## The work function and density of states near the Fermi level of films that contain indium from calculation

Gathered in the table are 7 films that contain indium, together with their work function and density of states near the Fermi level as calculated with SIESTA 5.4.2 using LDA. All crystals were first relaxed at the PBE level, and these structures were then used throughout.

<table>
<tr><th>crystal</th><th>crystal structure</th><th>film</th><th>work function (eV)</th><th>DOS within 0.2 eV of the Fermi level (states/eV per atom)</th></tr>
<tr><td>In3Ag5(11-20)</td><td>P-3m1</td><td>7.8 Å</td><td>4.21</td><td>0.316</td></tr>
<tr><td>Ga2InAg3(100)</td><td>–</td><td>7 Å, Ga at the surface</td><td>4.51</td><td>0.382</td></tr>
<tr><td>InAgAu3(11-20)</td><td>P3m1</td><td>6.9 Å</td><td>4.90</td><td>0.396</td></tr>
<tr><td>InAg(100)</td><td>–</td><td>7 Å, In at the surface</td><td>4.34</td><td>0.422</td></tr>
<tr><td>InSn(110)</td><td>P4/mmm</td><td>11.7 Å</td><td>4.09</td><td>0.507</td></tr>
<tr><td>NaYInAg(110)</td><td>P4mm</td><td>10.3 Å</td><td>2.93</td><td>0.634</td></tr>
<tr><td>Ba6AlIn2As3(010)</td><td>–</td><td>8 Å, In at the surface</td><td>2.10</td><td>0.951</td></tr>
</table>

The data suggest that the density of states near the Fermi level is generally lower in crystals whose work function is larger. One pair that goes against it is InAgAu3(11-20) and In3Ag5(11-20). Although InAgAu3(11-20) has the larger work function, 4.90 eV compared with 4.21 eV, its density of states near the Fermi level of 0.396 states/eV per atom is higher than the 0.316 states/eV per atom of In3Ag5(11-20). Of the crystals in the table, InAgAu3(11-20) has the largest work function, at 4.90 eV, while Ba6AlIn2As3(010) has the smallest, at 2.10 eV.